For 13 crystals that contain hafnium, the shear modulus and longitudinal speed of sound were calculated with SevenNet-0, using SevenNet 0.13.0, and the results are collected in the table.

```
crystal        structure  shear modulus (GPa)  longitudinal speed of sound (km/s)
HfTiO               P2/c                 77.7                               5.814
Hf3AlC             Pm-3m                 45.2                               4.247
Hf2AlCu             P3m1                 12.9                               3.095
HfCrC2              R-3m                110.3                               5.782
Hf3NbO8             Pmm2                 44.4                               4.842
HfNiSi      half-Heusler                 45.0                               4.855
ZrHf3Ti2N6          C2/m                108.4                               6.606
HfN            rock salt                 93.2                               5.438
RbKHfCl6           F-43m                  3.9                               2.205
YZrHf2              Pmm2                 10.1                               3.222
HfGeO4              Cmmm                106.2                               6.686
Hf2Te2SeS           C2/m                 12.3                               2.478
HfZn3Al2Ga          C2/m                 29.8                               4.272
```

No crystal here exceeds HfCrC2 in shear modulus, which reaches 110.3 GPa, and none falls below RbKHfCl6, which comes to 3.9 GPa. The longitudinal speed of sound and the shear modulus move mostly in the same direction: a higher longitudinal speed of sound usually goes with a higher shear modulus. Hf3NbO8 and Hf3AlC go against this tendency: Hf3NbO8 has the higher longitudinal speed of sound (4.842 km/s against 4.247 km/s), yet its shear modulus is lower, 44.4 GPa against 45.2 GPa.